### Table of effective hole mass and band gap for crystals of space group Pmn2_1 that contain oxygen

The table lists the effective hole mass and band gap of 6 crystals of space group Pmn2_1 that contain oxygen. All values come from calculations with r2SCAN in VASP 6.6.1. Before these calculations, a relaxation with PBE fixed the crystal structures.

\begin{tabular}{lrr}
\hline
crystal & hole mass (mₑ) & band gap (eV) \\
\hline
Li3PO4 & 3.3 & 6.6 \\
Li3AsO4 & 3.0 & 4.8 \\
HfTiO4 & 2.0 & 2.5 \\
Sc2HfPbO6 & 1.8 & 3.6 \\
Li3SbO4 & 1.3 & 3.3 \\
Li3BiO4 & 1.2 & 1.8 \\
\hline
\end{tabular}

Of all entries, Li3PO4 has the largest band gap (6.6 eV) and Li3BiO4 the smallest band gap (1.8 eV). The table shows a tendency for the effective hole mass to be larger when the band gap is larger.

One exception involves Sc2HfPbO6 and HfTiO4. The band gap of Sc2HfPbO6 (3.6 eV) exceeds that of HfTiO4 (2.5 eV), while its effective hole mass (1.8 mₑ) is smaller than that of HfTiO4 (2.0 mₑ). The band gap drops steadily along Li3PO4 6.6 eV, Li3AsO4 4.8 eV, Li3SbO4 3.3 eV, Li3BiO4 1.8 eV, where a single element descends its group.